Listed below are 6 crystals that contain antimony together with their density and shear modulus, as calculated in VASP at the PBEsol level.

| crystal | structure | density (g/cm³) | shear modulus (GPa) |
|---|---|---|---|
| Sr2GaSbO6 | Fm-3m | 6.274 | 97.3 |
| La2SbAs | P4/mmm | 6.333 | 35.5 |
| Al3SbAs2 | Cmcm | 4.942 | 30.7 |
| AlGa2InSb4 | Amm2 | 5.274 | 26.5 |
| Rb2Ca2SbAs | P4mm | 3.354 | 10.7 |
| Cs5Sr2Sb3 | I4/mmm | 4.279 | 8.8 |

Of the crystals listed, La2SbAs has the highest density (6.333 g/cm³) and Rb2Ca2SbAs the lowest (3.354 g/cm³). The shear modulus and the density tend to rise together: a higher shear modulus mostly goes with a higher density. Compare Sr2GaSbO6 with La2SbAs. The shear modulus is 97.3 GPa for Sr2GaSbO6 and 35.5 GPa for La2SbAs, so Sr2GaSbO6 has the higher shear modulus, but its density is lower: 6.274 g/cm³ against 6.333 g/cm³.